### Band gap, surface energy and work function of films that contain antimony

We calculated the band gap, surface energy and work function of 12 films that contain antimony with LDA, using Quantum ESPRESSO. The results are listed below.

| crystal | crystal structure | film | band gap (eV) | surface energy (J/m²) | work function (eV) |
|---|---|---|---|---|---|
| CrSb(10-10) | NiAs type | 6.7 Å | 0.0 | 1.36 | 4.955 |
| PdSb(10-10) | NiAs type | 14.1 Å | 0.0 | 0.95 | 4.829 |
| Li2TaSbN4(010) | C2/m | 6.1 Å | 0.0 | 1.99 | 5.472 |
| SnPbSb2(11-20) | P-6m2 | 10.3 Å | 0.0 | 0.40 | 4.680 |
| ScNbCo2Sb2(11-20) | R3m | 6.3 Å | 0.0 | 2.08 | 4.373 |
| Ga2SbP(11-20) | R3m | 6.1 Å | 0.0 | 0.72 | 5.098 |
| ScSb(001) | rock salt | 11.5 Å | 0.0 | 0.72 | 4.506 |
| MnNi2Sb(110) | Heusler | 4.2 Å | 0.0 | 1.36 | 4.729 |
| CoOsSb4(110) | P2/m | 11.3 Å | 0.0 | 1.16 | 4.856 |
| IrSbS(100) | Pmn2_1 | 9.6 Å | 0.0 | 1.73 | 5.295 |
| SrAlAg2Sb(100) | I4mm | 6.7 Å | 0.0 | 0.95 | 3.764 |
| AlGaSbAs(11-20) | R3m | 6.2 Å | 0.0 | 0.76 | 5.130 |

The surface energy ranges from 0.40 J/m² for SnPbSb2(11-20) to 2.08 J/m² for ScNbCo2Sb2(11-20). No clear trend links the surface energy to the work function across these crystals.